# Calculated Debye temperature, c-axis phonon-limited resistivity at 300 K and elastic constant C12 of crystals of space group I-4m2

In this example, 9 crystals of space group I-4m2 are compared. Their Debye temperature, c-axis phonon-limited resistivity at 300 K and elastic constant C12 were calculated with PBEsol, using the unnamed code.

```json
[
  {"crystal": "HfNiRuSi2", "elastic Debye temperature (K)": 443.42, "c-axis phonon-limited resistivity at 300 K (μΩ cm)": 14, "C12 (GPa)": 155.85},
  {"crystal": "HfPtRuSi2", "elastic Debye temperature (K)": 384.82, "c-axis phonon-limited resistivity at 300 K (μΩ cm)": 14, "C12 (GPa)": 164.30},
  {"crystal": "HfPdRuSi2", "elastic Debye temperature (K)": 406.74, "c-axis phonon-limited resistivity at 300 K (μΩ cm)": 15, "C12 (GPa)": 158.12},
  {"crystal": "TiTaNb2C4", "elastic Debye temperature (K)": 752.79, "c-axis phonon-limited resistivity at 300 K (μΩ cm)": 24, "C12 (GPa)": 111.31},
  {"crystal": "Zr2HfNbN4", "elastic Debye temperature (K)": 614.52, "c-axis phonon-limited resistivity at 300 K (μΩ cm)": 27, "C12 (GPa)": 115.10},
  {"crystal": "ZrTi2WC4", "elastic Debye temperature (K)": 750.18, "c-axis phonon-limited resistivity at 300 K (μΩ cm)": 39, "C12 (GPa)": 120.89},
  {"crystal": "Zr2HfAlN4", "elastic Debye temperature (K)": 674.35, "c-axis phonon-limited resistivity at 300 K (μΩ cm)": 43, "C12 (GPa)": 119.60},
  {"crystal": "AlCuRu2", "elastic Debye temperature (K)": 391.84, "c-axis phonon-limited resistivity at 300 K (μΩ cm)": 74, "C12 (GPa)": 176.09},
  {"crystal": "Hf2NbAlN4", "elastic Debye temperature (K)": 609.71, "c-axis phonon-limited resistivity at 300 K (μΩ cm)": 79, "C12 (GPa)": 127.53}
]
```

The highest Debye temperature in the table is found for TiTaNb2C4 (752.79 K), and the lowest Debye temperature for HfPtRuSi2 (384.82 K). It can be seen that Debye temperature and elastic constant C12 mostly run in opposite directions: the crystals with a higher Debye temperature usually have a lower elastic constant C12.

An exception to this tendency is formed by ZrTi2WC4 and Zr2HfNbN4. The Debye temperature of ZrTi2WC4 is higher (750.18 K against 614.52 K), yet its elastic constant C12 (120.89 GPa) is higher than that of Zr2HfNbN4 (115.10 GPa). The table can be split into the 4 crystals that contain ruthenium and the rest. The mean Debye temperature is 406.70 K for the first group and 680.31 K for the second. A single element is replaced by the next one down its group in the series HfNiRuSi2 443.42 K, HfPdRuSi2 406.74 K, HfPtRuSi2 384.82 K. At each step, the Debye temperature falls.